## Calculated formation energy and mean nearest-neighbour distance for crystals of space group Pnma

The table below lists the formation energy and mean nearest-neighbour distance of 11 crystals of space group Pnma, calculated with SevenNet-0 in SevenNet 0.13.0. The column with the mean atomic mass is derived from the formula, not from the calculated results.

\begin{tabular}{lrrr}
\hline
crystal & formation energy (eV/atom) & mean nearest-neighbour distance (Å) & mean atomic mass (u) \\
\hline
Ni3B & -0.2838 & 2.0242 & 46.7 \\
NiGe & -0.3090 & 2.3696 & 65.7 \\
Ni2Ge & -0.3274 & 2.3957 & 63.3 \\
PdGe & -0.4639 & 2.5219 & 89.5 \\
PtGe & -0.4937 & 2.5303 & 133.9 \\
Cs2Se & -1.0675 & 3.6298 & 114.9 \\
ZnGeO3 & -1.4916 & 1.9464 & 37.2 \\
CdTiO3 & -2.2660 & 2.0459 & 41.7 \\
HfPbO3 & -2.6092 & 2.1984 & 86.7 \\
YScO3 & -3.5730 & 2.1335 & 36.4 \\
LaLuO3 & -3.6050 & 2.2429 & 72.4 \\
\hline
\end{tabular}

A higher mean atomic mass mostly goes together with a larger mean nearest-neighbour distance in this table. A counterexample is given by HfPbO3 and Ni2Ge. Although HfPbO3 has the higher mean atomic mass (86.7 u against 63.3 u), a smaller mean nearest-neighbour distance is obtained for it (2.1984 Å against 2.3957 Å). The series NiGe 2.3696 Å, PdGe 2.5219 Å, PtGe 2.5303 Å differs only in one element, taken from successive rows of the same group. The mean nearest-neighbour distance rises steadily along it.